**Minimum direct gap and ionisation energy in films with (001) faces**

For 19 films with (001) faces I give here the minimum direct gap and ionisation energy. The values come from my own calculations with HSE06@PBE, run in GPAW. Before these calculations I relaxed the crystal structures with a different method, r2SCAN.

| crystal | crystal structure | film | minimum direct gap (eV) | ionisation energy (eV) |
|---|---|---|---|---|
| InAlN2(001) | – | 8 Å, In at the surface | 2.615 | 2.6 |
| PbSe(001) | rock salt | 9.3 Å | 1.191 | 4.8 |
| SiGe2(001) | C2/c | 12.9 Å, H-capped | 1.465 | 4.8 |
| SrH2(001) | Pnma | 7.2 Å | 4.052 | 5.2 |
| Si3Sn(001) | Cmcm | 4.0 Å, H-capped | 2.737 | 5.4 |
| BaO2(001) | I4/mmm | 3.4 Å | 4.600 | 5.5 |
| NaSbO2(001) | C2/c | 4.4 Å | 3.673 | 5.7 |
| InI(001) | Cmcm | 4.7 Å | 2.578 | 5.7 |
| MgS(001) | rock salt | 15.5 Å | 4.178 | 6.1 |
| Si(001) | diamond | 4.1 Å, H-capped | 3.401 | 6.2 |
| SnS2(001) | Fd-3m | 5.2 Å | 2.235 | 6.6 |
| Na3SbS4(001) | I-43m | 10.7 Å | 3.161 | 7.0 |
| Al4GeO8(001) | C2/m | 7.6 Å | 3.700 | 7.9 |
| NbAlO4(001) | C2/m | 6.2 Å | 5.750 | 8.1 |
| SiO2(001) | C2/c | 13.7 Å | 4.032 | 8.1 |
| BaWO4(001) | I4_1/a | 9.4 Å | 6.335 | 8.1 |
| BiPO4(001) | Cmcm | 10.8 Å | 5.434 | 8.3 |
| CsReO4(001) | I4_1/amd | 7.3 Å | 6.035 | 8.4 |
| NaReO4(001) | I4_1/a | 11.5 Å | 5.171 | 9.2 |

The minimum direct gap ranges from 1.191 eV for PbSe(001) to 6.335 eV for BaWO4(001). A higher ionisation energy mostly goes with a larger minimum direct gap in this table. The tendency does not hold for SnS2(001) and SrH2(001): with 6.6 eV the ionisation energy of SnS2(001) is higher than the 5.2 eV of SrH2(001), while the minimum direct gap of SnS2(001), 2.235 eV, is smaller than that of SrH2(001), 4.052 eV. I also find the tendency broken by Na3SbS4(001) and BaO2(001). The ionisation energy of Na3SbS4(001) is higher, 7.0 eV compared with 5.5 eV for BaO2(001), but its minimum direct gap is smaller, at 3.161 eV against 4.600 eV. A mean minimum direct gap of 4.970 eV for the 9 crystals that contain oxygen stands against a mean of 2.761 eV for all others.